**Crystals of space group R3: calculated elastic constant C13, shear modulus, Poisson's ratio and elastic constant C11**

The elastic constant C13, shear modulus, Poisson's ratio and elastic constant C11 of 8 crystals of space group R3 were calculated with SevenNet-l3i5 in SevenNet, and the results are collected in the following table.

| crystal | C13 (GPa) | shear modulus (GPa) | Poisson's ratio | C11 (GPa) |
|---|---|---|---|---|
| Co4SiGe3 | 106.3 | 56 | 0.348 | 258.96 |
| Cd2BiSbO6 | 65.5 | 36 | 0.345 | 188.01 |
| Li2TaNbO6 | 68.4 | 55 | 0.284 | 186.28 |
| HfZn2SiO6 | 58.4 | 32 | 0.391 | 286.46 |
| GaIn5N6 | 82.7 | 55 | 0.316 | 210.06 |
| Nb3AlPtMo3 | 168.2 | 71 | 0.346 | 294.14 |
| Sc2GaInS6 | 48.4 | 23 | 0.354 | 109.65 |
| MgIn2GeO6 | 76.4 | 72 | 0.285 | 278.11 |

The elastic constant C13 and the shear modulus tend to rise together: where the elastic constant C13 is higher, the shear modulus is usually higher too. Co4SiGe3 and MgIn2GeO6 go against this tendency. Co4SiGe3 has the higher elastic constant C13 (106.3 GPa against 76.4 GPa), yet its shear modulus is lower: 56 GPa against 72 GPa. The shear modulus ranges from 23 GPa for Sc2GaInS6 up to 72 GPa for MgIn2GeO6.